### Calculated linear thermal expansion coefficient at 300 K and Young's modulus for crystals of the Cu3Au type

For 16 crystals of the Cu3Au type, linear thermal expansion coefficient at 300 K and Young's modulus as calculated with PBEsol using VASP 6.6.1.

| crystal | linear thermal expansion at 300 K (×10⁻⁶/K) | Young's modulus (GPa) |
|---|---|---|
| Ir3Ru | 6.2 | 621 |
| RhIr3 | 6.4 | 561 |
| PtRh3 | 7.8 | 397 |
| TaCo3 | 7.9 | 379 |
| ZrRh3 | 8.2 | 318 |
| ScPt3 | 8.7 | 282 |
| ScRh3 | 9.3 | 245 |
| CuRh3 | 9.4 | 285 |
| AgRh3 | 10.2 | 255 |
| Pd3Sn | 12.0 | 181 |
| Pd3Pb | 13.0 | 149 |
| HfZn3 | 13.3 | 129 |
| LuAl3 | 13.3 | 165 |
| SrCa3 | 20.7 | 19 |
| Ag3Pb | 24.3 | 56 |
| Li3Ag | 34.5 | 33 |

Ir3Ru tops the table in Young's modulus with 621 GPa, and SrCa3 comes last with 19 GPa. Mostly, a crystal with a larger linear thermal expansion coefficient at 300 K has a lower Young's modulus. An exception is CuRh3: its linear thermal expansion coefficient at 300 K is larger than that of ScPt3 (9.4 ×10⁻⁶/K against 8.7 ×10⁻⁶/K), yet its Young's modulus is higher (285 GPa against 282 GPa).